Comparison of bulk modulus, band gap, mean nearest-neighbour distance and shear modulus across crystals that contain oxygen

For 6 crystals that contain oxygen, the bulk modulus, band gap, mean nearest-neighbour distance and shear modulus were calculated with PBE+U+D3(BJ) in the unnamed code. The results follow.

```
crystal,bulk modulus (GPa),band gap (eV),mean nearest-neighbour distance (Å),shear modulus (GPa)
Mg5ZnO6 (P4/mmm),162.0,3.24,2.10,117.69
AlInCu2O4 (P-3m1),138.3,1.49,1.93,41.46
GaInCu2O4 (P-3m1),131.3,1.14,1.94,37.43
ScInCu2O4 (P-3m1),128.5,1.59,1.94,36.57
Cu3AgO2 (R-3m),82.4,0.24,1.91,7.86
AgAu3O2 (R-3m),71.9,0.83,2.08,8.36
```

Mg5ZnO6 shows the largest band gap of the set, 3.24 eV, and Cu3AgO2 the smallest, 0.24 eV. Where the shear modulus is higher, the band gap is mostly larger too. The trend does not hold for AlInCu2O4 against ScInCu2O4. Although AlInCu2O4 has a higher shear modulus, 41.46 GPa compared with 36.57 GPa, its band gap of 1.49 eV is smaller than the 1.59 eV of ScInCu2O4.